The table lists the formation energy, bulk modulus and elastic constant C13 of 7 crystals of space group I-4, calculated with PET-OMAD-S in UPET.

| crystal | formation energy (eV/atom) | bulk modulus (GPa) | C13 (GPa) |
|---|---|---|---|
| CuAgHgPbS4 | -0.18 | 60.29 | 54.4 |
| LiIn2CuS4 | -0.73 | 53.58 | 46.6 |
| LiIn2AgSe4 | -0.60 | 40.21 | 34.8 |
| Al2CdSe4 | -0.77 | 35.73 | 29.6 |
| Ga2HgSe4 | -0.49 | 34.93 | 29.3 |
| Li2CdSiTe4 | -0.48 | 26.99 | 23.5 |
| NaGaSnS4 | -0.70 | 19.99 | 16.5 |

Each crystal holds the same place in the order by elastic constant C13 as in the order by bulk modulus. The bulk modulus ranges from 19.99 GPa for NaGaSnS4 to 60.29 GPa for CuAgHgPbS4.